# Crystals that contain tin compared by density, formation energy and mean nearest-neighbour distance

For 13 crystals that contain tin we calculated the density, formation energy and mean nearest-neighbour distance with PBEsol, running VASP, and the results are summarised below.

```
crystal              density (g/cm³)  formation energy (eV/atom)  mean nearest-neighbour distance (Å)
NbSn2 (Fddd)                     8.3                     −0.2216                                2.874
SnPb6Te7 (R-3)                   8.1                     −0.3614                                3.187
Ni6MoSn (Pmm2)                   9.9                     −0.1355                                2.496
YSn2 (Cmce)                      7.0                     −0.5525                                3.071
SnCO4 (R-3m)                     3.0                     −0.9322                                1.506
Ti6AlSn (P-3m1)                  5.4                     −0.3155                                2.829
HfSn3Se8 (Pmmm)                  6.4                     −0.3790                                2.770
ZrSnTe4 (P-4m2)                  6.5                     −0.3312                                2.933
Sn2BrNF4 (Pmmm)                  4.0                     −1.1461                                2.146
K8SnPbI12 (P2/m)                 4.0                     −1.3688                                3.338
ZnCu2SnSe2S2 (Fmm2)              5.3                     −0.4196                                2.334
FeCu2SnS4 (I-42m)                4.7                     −0.3549                                2.281
HfSnS4 (R-3m)                    5.6                     −0.7126                                2.624
```

In most cases a crystal with a higher density also has a higher formation energy. Compare YSn2 and Ti6AlSn: 7.0 g/cm³ against 5.4 g/cm³ for the density, but −0.5525 eV/atom against −0.3155 eV/atom for the formation energy, so the formation energy of YSn2 is lower despite its higher density. Likewise, HfSnS4 has a higher density than FeCu2SnS4 (5.6 g/cm³ and 4.7 g/cm³ respectively), although the formation energy of HfSnS4, −0.7126 eV/atom, is lower than that of FeCu2SnS4, −0.3549 eV/atom. Of these crystals, Ni6MoSn has the highest density, at 9.9 g/cm³, whilst SnCO4 has the lowest density, at 3.0 g/cm³.